# Calculated volume per atom, density and minimum direct gap for crystals that contain magnesium

I ran AM05 calculations in Quantum ESPRESSO for 8 crystals that contain magnesium, and the table gives their volume per atom, density and minimum direct gap.

```
crystal	structure	volume per atom (Å³)	density (g/cm³)	minimum direct gap (eV)
MgTe	rock salt	25.9	4.868	2.2
MgZn3Se4	P3m1	23.4	4.761	1.4
MgSe	rock salt	20.3	4.219	2.5
Mg3HgSeS3	P3m1	24.4	3.819	1.2
MgZn3S4	P3m1	20.1	3.609	2.3
Mg2TiO4	spinel	10.6	3.591	4.6
MgCdS2	P3m1	23.9	3.486	1.9
MgS	wurtzite	22.7	2.058	3.4
```

The volume per atom and the minimum direct gap tend to move in opposite directions in this set. MgTe does not follow this: its volume per atom is larger than that of MgZn3Se4 (25.9 Å³ against 23.4 Å³), yet its minimum direct gap is larger (2.2 eV against 1.4 eV). The largest volume per atom in the table belongs to MgTe (25.9 Å³), the smallest to Mg2TiO4 (10.6 Å³).